### The maximum atomic spin moments of crystals of space group Imm2 that contain oxygen

Collected here are the maximum atomic spin moments of 6 crystals of space group Imm2 that contain oxygen, as obtained from LAK calculations in VASP. Before these calculations, all structures were relaxed with PBE. As for the mean atomic mass, it follows from the formula rather than from the calculations.

| crystal | mean atomic mass (u) | max. spin moment of an atom (μB) |
|---|---|---|
| Mg2Zn2CoO5 | 32 | 2.68 |
| NbVO4 | 35 | 1.72 |
| BaSrRu2O6 | 52 | 1.43 |
| BaRu2PbO6 | 64 | 1.42 |
| TiNbO4 | 34 | 0.51 |
| ZrTi2NbO8 | 34 | 0.36 |

As far as this table shows, the maximum atomic spin moment cannot be told from the mean atomic mass. Averaged over the 3 crystals that contain niobium, the maximum atomic spin moment is 0.86 μB. For the remaining crystals the mean is 1.84 μB. Among these crystals, the largest maximum atomic spin moment belongs to Mg2Zn2CoO5 (2.68 μB) and the smallest maximum atomic spin moment to ZrTi2NbO8 (0.36 μB).